Iron vacancies: outward shift of the neighbours, maximum shift of a host atom and defect formation energy

Here we look at 10 iron vacancies. For each one, the outward shift of the neighbours, maximum shift of a host atom and defect formation energy were calculated with MACE-MPA-0, using MACE 0.3.16.

\begin{tabular}{lrrrrr}
\hline
crystal & crystal structure & defect & mean outward shift of neighbours (Å) & max. shift of a host atom (Å) & defect formation energy (eV) \\
\hline
FeNiB2 & Pmn2\_1 & Fe vacancy, cell of 31 atoms & 0.0 & 0.113 & 1.3 \\
Al3Fe2 & I4/mmm & Fe vacancy, cell of 24 atoms & -0.1 & 0.113 & 0.7 \\
Fe3Pt & Cu3Au type & Fe vacancy (site 1 of 2), cell of 31 atoms & 0.0 & 0.066 & 1.4 \\
FeCoNi & P3m1 & Fe vacancy, cell of 26 atoms & 0.0 & 0.050 & 1.5 \\
ZrFe4P2 & P4\_2/mnm & Fe vacancy, cell of 27 atoms & 0.0 & 0.191 & 1.2 \\
FeNi3B4 & Pm & Fe vacancy, cell of 31 atoms & 0.0 & 0.110 & 1.5 \\
FeCo & CsCl type & Fe vacancy, cell of 31 atoms & 0.0 & 0.013 & 2.0 \\
FeB & Pnma & Fe vacancy, cell of 31 atoms & 0.0 & 0.081 & 1.6 \\
Fe2NiPt & Cmmm & Fe vacancy, cell of 31 atoms & 0.0 & 0.064 & 1.4 \\
BaFe2As2 & I4/mmm & Fe vacancy, cell of 24 atoms & -0.1 & 0.110 & 0.5 \\
\hline
\end{tabular}

The defect formation energy and the maximum shift of a host atom tend to move in opposite directions in this table, although not without exception. Compared with the Fe vacancy in BaFe2As2, the Fe vacancy in FeNiB2 has the higher defect formation energy (1.3 eV against 0.5 eV), yet its maximum shift of a host atom of 0.113 Å is larger than the 0.110 Å of the Fe vacancy in BaFe2As2. The highest defect formation energy in this table is that of the Fe vacancy in FeCo, 2.0 eV, while the lowest is that of the Fe vacancy in BaFe2As2, 0.5 eV.